## Films that contain sulfur: ionisation energy, electron affinity and minimum direct gap

We calculated the ionisation energy, electron affinity and minimum direct gap of 7 films that contain sulfur with LDA, using Quantum ESPRESSO, and collect the values below. Structures used here come from earlier relaxations with PBE.

\begin{tabular}{lrrrrr}
\hline
crystal & crystal structure & film & ionisation energy (eV) & electron affinity (eV) & minimum direct gap (eV) \\
\hline
Ba2SO(11-20) & P3m1 & 9.2 Å & 4.137 & 2.1 & 2.017 \\
ZnS2(001) & Pa-3 & 12.0 Å & 5.367 & 4.2 & 1.706 \\
ZnBeTeS(11-20) & R3m & 7.8 Å & 5.551 & 3.7 & 1.957 \\
ZnCd2Te2S(010) & Cm & 6.6 Å & 5.726 & 4.2 & 1.487 \\
AgGaS2(110) & I-42d & 8.2 Å & 6.193 & 4.7 & 1.526 \\
Si4SO7(010) & – & 9 Å, S at the surface & 6.259 & 5.4 & 0.905 \\
CdS(11-20) & wurtzite & 8.4 Å & 6.337 & 4.7 & 1.637 \\
\hline
\end{tabular}

The minimum direct gap and the electron affinity tend to move in opposite directions. Where the minimum direct gap is larger, the electron affinity is mostly smaller. An exception appears between CdS(11-20) (minimum direct gap 1.637 eV, electron affinity 4.7 eV) and ZnCd2Te2S(010) (minimum direct gap 1.487 eV, electron affinity 4.2 eV). The minimum direct gap is larger for CdS(11-20), but its electron affinity is larger. At the top of the minimum direct gap range stands Ba2SO(11-20) with 2.017 eV. At the bottom stands Si4SO7(010) with 0.905 eV.